# Calculated volume per atom and density of crystals of space group Immm

This table covers 18 crystals of space group Immm. The volume per atom and density shown for each were calculated with PBE, with SIESTA as the code. Volumes from PBE tend to come out a little larger than measured ones, which makes the densities a little too low.

| crystal | volume per atom (Å³) | density (g/cm³) |
|---|---|---|
| Pt2Ir | 15.220 | 21.2 |
| InNiAu2Sn2 | 20.341 | 11.0 |
| InAgAu2Sn2 | 22.417 | 10.5 |
| ZrHf2C3 | 12.779 | 10.5 |
| Hf2Nb3CN4 | 11.409 | 10.2 |
| CrNi2 | 10.839 | 8.7 |
| YIn2N3 | 13.851 | 7.2 |
| Ti2Nb3CN4 | 10.513 | 7.0 |
| Sc2BiN3 | 13.547 | 7.0 |
| Na2PtO2 | 14.158 | 6.4 |
| LuAl6Cu6 | 14.540 | 6.3 |
| In3P2N | 18.833 | 6.2 |
| Zr2GeO6 | 10.818 | 6.0 |
| YAl6Cu6 | 14.737 | 5.5 |
| Ca2Cu3O5 | 11.762 | 5.0 |
| Y2Sc3N5 | 12.899 | 4.9 |
| Li2CuO2 | 10.269 | 3.5 |
| NaC | 17.890 | 1.6 |

The density does not follow the volume per atom in any obvious way here. To get the density, divide the mean atomic mass (in u) by the volume per atom (in Å³) and multiply by 1.6605. That gives g/cm³. If we take only the 4 crystals that contain indium, the mean volume per atom is 18.861 Å³. For the rest it is 12.956 Å³.